Worked example: maximum shift of a host atom and defect formation energy of point defects in crystals that contain yttrium

The table below lists the maximum shift of a host atom and defect formation energy of 8 point defects in crystals that contain yttrium, all calculated with SevenNet-l3i5 in SevenNet.

\begin{tabular}{lrrrr}
\hline
crystal & crystal structure & defect & max. shift of a host atom (Å) & defect formation energy (eV) \\
\hline
YAu & CsCl type & Au-on-Y antisite, cell of 32 atoms & 0.25 & -1.08 \\
YNbO4 & P2/c & H interstitial, cell of 25 atoms & 0.24 & 1.21 \\
YSc4N5 & C2/m & Sc vacancy (site 1 of 2), cell of 29 atoms & 0.26 & 7.98 \\
YSc4InN6 & Cmmm & N vacancy (site 2 of 4), cell of 23 atoms & 0.12 & 1.84 \\
La5YO9 & Cm & O vacancy (site 4 of 9), cell of 44 atoms & 0.31 & 6.02 \\
YSc2AlN4 & C2/m & Y-on-Al antisite, cell of 32 atoms & 0.17 & -1.40 \\
YCu4Au & F-43m & Y-on-Cu antisite, cell of 24 atoms & 0.13 & 1.37 \\
LaYO3 & P3m1 & O vacancy (4-fold site), cell of 29 atoms & 0.08 & 6.52 \\
\hline
\end{tabular}

The defect formation energy ranges from -1.40 eV for the Y-on-Al antisite in YSc2AlN4 up to 7.98 eV for the Sc vacancy in YSc4N5. If we compare the maximum shift of a host atom with the defect formation energy, no clear pattern emerges from these crystals.

Each defect is neutral, and its energy is calculated for atoms exchanged with the pure elements.